We calculated the band gap and effective hole mass of 13 crystals that contain sulfur. The method was SCAN, and the program was VASP 6.6.1. Before these calculations, all structures had been relaxed with r2SCAN+D3(BJ). The mean atomic mass is not a calculated result. It follows directly from the chemical formula.

```
crystal       structure  mean atomic mass (u)  band gap (eV)  hole mass (mₑ)
GeS2               Ibam                    46          2.191            1.85
Hg3BiSbS2Cl8         Cm                    85          2.985            2.90
WMo3S8             Pmm2                    61          1.006            0.72
W2Se3S             C2/m                   106          1.088            0.84
Ga2In2Se3S         P3m1                    80          0.962            0.34
WMoSe2S2             Cm                    84          1.008            0.79
MoSeS            P6_3mc                    69          0.919            0.81
HfPt2S6           P-31m                    85          1.345            0.70
WS2                 R3m                    83          1.193            0.66
GeSnSe3S             Pm                    77          0.297            0.55
W2MoS6               Cm                    73          1.105            0.80
ZrHfTi2S8          P2/m                    52          0.550            0.66
H3C3S            P2_1/c                    10          1.637            0.87
```

Of all crystals listed, Hg3BiSbS2Cl8 has the largest effective hole mass (2.90 mₑ). Ga2In2Se3S has the smallest effective hole mass (0.34 mₑ). In this table, band gap and effective hole mass mostly rise together. A few crystals may depart from this. WS2 and MoSeS run against this trend. WS2 has the larger band gap (1.193 eV against 0.919 eV). Yet its effective hole mass is smaller, at 0.66 mₑ against 0.81 mₑ. Another exception is found for HfPt2S6 and W2Se3S. The band gap of HfPt2S6 is larger, at 1.345 eV compared with 1.088 eV for W2Se3S. Yet the effective hole mass of HfPt2S6 is smaller, at 0.70 mₑ compared with 0.84 mₑ.